CP2K calculations with rev-vdW-DF2 gave the densities of states near the Fermi level of the 15 crystals of space group P3m1 tabulated below. Structures had been relaxed with r2SCAN+rVV10 before these calculations. The formula, not the calculation, gives the mean atomic mass.

```json
[
  {"crystal": "ZrWSe4", "DOS within 0.2 eV of the Fermi level (states/eV per atom)": 0.348, "mean atomic mass (u)": 98.5},
  {"crystal": "HfPtTe2Se2", "DOS within 0.2 eV of the Fermi level (states/eV per atom)": 0.145, "mean atomic mass (u)": 131.1},
  {"crystal": "Si2GeC3", "DOS within 0.2 eV of the Fermi level (states/eV per atom)": 0.247, "mean atomic mass (u)": 27.5},
  {"crystal": "WSnSe4", "DOS within 0.2 eV of the Fermi level (states/eV per atom)": 0.274, "mean atomic mass (u)": 103.1},
  {"crystal": "Sn2TeSe3", "DOS within 0.2 eV of the Fermi level (states/eV per atom)": 0.506, "mean atomic mass (u)": 100.3},
  {"crystal": "HfMoTe2Se2", "DOS within 0.2 eV of the Fermi level (states/eV per atom)": 0.338, "mean atomic mass (u)": 114.6},
  {"crystal": "Re2TeSe3", "DOS within 0.2 eV of the Fermi level (states/eV per atom)": 1.045, "mean atomic mass (u)": 122.8},
  {"crystal": "HfSnTe2Se2", "DOS within 0.2 eV of the Fermi level (states/eV per atom)": 0.219, "mean atomic mass (u)": 118.4},
  {"crystal": "ZrWSe2S2", "DOS within 0.2 eV of the Fermi level (states/eV per atom)": 0.311, "mean atomic mass (u)": 82.9},
  {"crystal": "ReSnTe4", "DOS within 0.2 eV of the Fermi level (states/eV per atom)": 0.864, "mean atomic mass (u)": 135.9},
  {"crystal": "HfWSe2S2", "DOS within 0.2 eV of the Fermi level (states/eV per atom)": 0.283, "mean atomic mass (u)": 97.4},
  {"crystal": "TiWSe2S2", "DOS within 0.2 eV of the Fermi level (states/eV per atom)": 0.326, "mean atomic mass (u)": 75.6},
  {"crystal": "WPbSe2S2", "DOS within 0.2 eV of the Fermi level (states/eV per atom)": 0.348, "mean atomic mass (u)": 102.2},
  {"crystal": "PtWSe4", "DOS within 0.2 eV of the Fermi level (states/eV per atom)": 0.187, "mean atomic mass (u)": 115.8},
  {"crystal": "HfTiTe2Se2", "DOS within 0.2 eV of the Fermi level (states/eV per atom)": 0.324, "mean atomic mass (u)": 106.6}
]
```

In this table, the mean atomic mass does not follow the density of states near the Fermi level in any clear way. Re2TeSe3 has the highest density of states near the Fermi level in the table (1.045 states/eV per atom), HfPtTe2Se2 the lowest density of states near the Fermi level (0.145 states/eV per atom).